### Density and volume per atom of crystals that contain magnesium

Below are 11 crystals that contain magnesium. The density and volume per atom shown for them are PBE results from VASP 6.6.1.

\begin{tabular}{lrrr}
\hline
crystal & structure & density (g/cm³) & volume per atom (Å³) \\
\hline
Mg2Zn3O & P4/nmm & 4.99 & 14.4 \\
CsMg3 & P4/mmm & 2.27 & 37.6 \\
MgF & zinc blende & 2.25 & 16.0 \\
Mg2O5 & P-3m1 & 2.66 & 11.4 \\
Ca9Mg2Si5 & P1 & 2.08 & 27.5 \\
MgSi3N2 & R-3m & 2.81 & 13.5 \\
MgI2 & R3m & 3.91 & 39.4 \\
MgZn4Te & F-43m & 6.03 & 19.0 \\
KMg2Ti & P6\_3/mmc & 2.18 & 25.9 \\
Mg2CdSe3 & P6\_3mc & 3.95 & 27.9 \\
Eu2MgSb2 & P4/mmm & 3.53 & 53.8 \\
\hline
\end{tabular}

Now compare the density with the volume per atom. In this table there is no clear relation between them. Density is the mean atomic mass divided by the volume per atom. With mass in u and volume in Å³, we multiply by 1.6605 to get g/cm³. Compare CsMg3 and MgF. Their density is nearly the same, 2.27 g/cm³ and 2.25 g/cm³. Their volume per atom is clearly different, 37.6 Å³ and 16.0 Å³. Eu2MgSb2 has the largest volume per atom here, 53.8 Å³. Mg2O5 has the smallest, 11.4 Å³.